For 16 point defects in crystals that contain oxygen, the defect formation energy, maximum shift of a host atom and outward shift of the neighbours were calculated with LDA. The calculations were done in the unnamed plane-wave code. The table shows the results.

| crystal | crystal structure | defect | defect formation energy (eV) | max. shift of a host atom (Å) | mean outward shift of neighbours (Å) |
|---|---|---|---|---|---|
| CrPdO2 | C2/m | O vacancy, cell of 31 atoms | 4.5 | 0.38 | −0.19 |
| Ba2IrO4 | I4/mmm | O vacancy (next to 2 Ir), cell of 34 atoms | 3.7 | 0.23 | −0.15 |
| ScAlGaInO6 | R3 | Al-on-Sc antisite, cell of 40 atoms | 1.6 | 0.17 | −0.12 |
| Ti2NbWO8 | Pm | O vacancy (site 4 of 8), cell of 23 atoms | 6.0 | 0.21 | 0.04 |
| Na3ClO | Pm-3m | Cl vacancy, cell of 39 atoms | 4.6 | 0.05 | 0.05 |
| AlGaO3 | R3c | Ga-on-Al antisite, cell of 40 atoms | 3.2 | 0.06 | 0.05 |
| MnMoO4 | P2/c | Mo vacancy, cell of 23 atoms | 5.0 | 0.26 | 0.08 |
| Ba2TiSnO6 | Fm-3m | Sn vacancy, cell of 39 atoms | 11.0 | 0.13 | 0.09 |
| ZrTi3O8 | Cmmm | Zr vacancy, cell of 47 atoms | 16.4 | 0.18 | 0.12 |
| Ba3GeO5 | I4/mcm | Ba vacancy (8-fold site), cell of 35 atoms | 7.5 | 0.21 | 0.14 |
| La3LuO6 | Cm | La vacancy (site 3 of 3), cell of 29 atoms | 12.8 | 0.59 | 0.15 |
| MgAl2O4 | spinel | Al vacancy, cell of 27 atoms | 13.0 | 0.22 | 0.20 |
| ZnBe5O6 | Cm | Be vacancy (site 5 of 5), cell of 35 atoms | 8.7 | 0.25 | 0.24 |
| CeO2 | I4_1/amd | Ce vacancy, cell of 29 atoms | 17.3 | 0.40 | 0.25 |
| Be5CdO6 | Cm | Be vacancy (site 3 of 5), cell of 35 atoms | 8.4 | 0.64 | 0.32 |
| TiO2 | P4_2/mnm | O vacancy, cell of 23 atoms | 5.3 | 0.39 | 0.33 |

In most cases, a higher defect formation energy goes with a larger outward shift of the neighbours. The trend does not hold for the Zr vacancy in ZrTi3O8 and the O vacancy in TiO2. The Zr vacancy in ZrTi3O8 has a defect formation energy of 16.4 eV, while the O vacancy in TiO2 has 5.3 eV. However, the Zr vacancy in ZrTi3O8 has an outward shift of the neighbours of 0.12 Å, which is smaller than the 0.33 Å of the O vacancy in TiO2.

All defects here carry no charge. The energies refer to atoms exchanged with the pure elements.